Calculated surface energy and electron affinity of films that contain silicon

Calculations with r2SCAN in the unnamed code gave the surface energy and electron affinity of 10 films that contain silicon, which the table reports.

\begin{tabular}{lrrrr}
\hline
crystal & crystal structure & film & surface energy (J/m²) & electron affinity (eV) \\
\hline
TiSiO4(100) & Cmmm & 9.4 Å & 0.988 & 6.73 \\
MgGa2SiN4(100) & I-42m & 6.8 Å & 3.519 & 5.89 \\
SiGeO4(010) & P2\_1/c & 4.4 Å & 1.178 & 5.11 \\
HfSi4C5(100) & I-4 & 10.6 Å & 3.780 & 5.06 \\
SiC2(11-20) & P3m1 & 5.9 Å & 1.576 & 4.62 \\
SnGeSiC(11-20) & R3m & 7.5 Å & 1.253 & 4.38 \\
Cd2SiO4(010) & Pbam & 9.7 Å & 1.453 & 4.24 \\
Si9Pb(11-20) & R3m & 5.9 Å & 1.135 & 3.92 \\
SiO2(10-10) & P3\_121 & 10.0 Å & 2.192 & 3.86 \\
Mg2ZnSi3N6(010) & Cm & 4.6 Å & 1.539 & 3.69 \\
\hline
\end{tabular}

In this set, the electron affinity does not follow the surface energy in any clear way.